Results for films that contain silicon: surface energy, mean nearest-neighbour distance and work function

This table collects calculated surface energy, mean nearest-neighbour distance and work function for 13 films that contain silicon, obtained with r2SCAN in the unnamed plane-wave code.

| crystal | crystal structure | film | surface energy (J/m²) | mean nearest-neighbour distance (Å) | work function (eV) |
|---|---|---|---|---|---|
| ScNbSi2(010) | Pmc2_1 | 10.4 Å | 2.0 | 2.52 | 3.744 |
| ThCoSi3(100) | I4mm | 10.3 Å | 1.4 | 2.40 | 3.995 |
| TiNbSi4(110) | F222 | 4.1 Å | 2.0 | 2.46 | 4.117 |
| PdPtSiGe(010) | Pmc2_1 | 18.3 Å | 1.6 | 2.44 | 4.221 |
| W2MoSi4Ge2(100) | Fmm2 | 6.9 Å | 2.2 | 2.54 | 4.329 |
| TaW2Si6(100) | C2/m | 11.9 Å | 2.4 | 2.56 | 4.370 |
| ZrHfCo4Si4(010) | C2/m | 7.4 Å | 2.8 | 2.32 | 4.558 |
| TiPtSi(010) | Pnma | 5.7 Å | 2.4 | 2.44 | 4.635 |
| CoAuSi2(100) | Pmn2_1 | 5.2 Å | 1.4 | 2.26 | 4.682 |
| NiSi(001) | P2_13 | 9.0 Å | 0.9 | 2.31 | 4.804 |
| SiC(11-20) | R-3m | 10.8 Å | 2.7 | 1.71 | 4.900 |
| CoIrSi4(101) | P4/mmm | 12.8 Å | 1.2 | 2.29 | 5.149 |
| Si3C(11-20) | R3m | 5.1 Å | 1.2 | 1.97 | 5.193 |

In this table, the work function tends to fall as the mean nearest-neighbour distance rises. Compare TaW2Si6(100) and ThCoSi3(100): the mean nearest-neighbour distance is 2.56 Å for TaW2Si6(100) and 2.40 Å for ThCoSi3(100), yet the work function of TaW2Si6(100), 4.370 eV, is larger than that of ThCoSi3(100), 3.995 eV. A further exception is W2MoSi4Ge2(100), which has a larger mean nearest-neighbour distance than TiNbSi4(110) (2.54 Å against 2.46 Å) but a larger work function (4.329 eV against 4.117 eV). Of all entries, TaW2Si6(100) has the largest mean nearest-neighbour distance, 2.56 Å, and SiC(11-20) the smallest, 1.71 Å.